Point defects in crystals that contain silver: computed gap between filled and empty levels and maximum atomic spin moment

We look at 8 point defects in crystals that contain silver in this table. The gap between filled and empty levels and maximum atomic spin moment were calculated with r2SCAN, using the unnamed code. The structures used here come from an earlier relaxation with PBE.

```
crystal       crystal structure                                                                     defect  gap between filled and empty levels (eV)  max. spin moment of an atom (μB)
CuAg3I4                   P-43m                                           H interstitial, cell of 33 atoms                                     0.174                               0.1
LiAgCl2                  Pmn2_1  H interstitial, +0.5% biaxial strain in the (001) plane, cell of 33 atoms                                     0.485                               0.2
FeAgMo2O8                    P2                                  O vacancy (site 1 of 4), cell of 23 atoms                                     0.360                               3.5
AgBiP2S6                      –                                          Pb-doped, sheet, cell of 30 atoms                                     0.000                               0.1
ScAgO2                 P6_3/mmc                                        Ag-on-Sc antisite, cell of 32 atoms                                     0.303                               0.7
Ba2NaCu2AgO4                P-1                                                 Pd-doped, cell of 30 atoms                                     0.362                               0.5
AgHF2                      R-3m                                                  S-doped, cell of 32 atoms                                     0.000                               0.1
FeAgC2O6                    R-3                                                O vacancy, cell of 29 atoms                                     0.000                               3.6
```

The maximum atomic spin moment and the gap between filled and empty levels do not follow each other in any clear way in this set.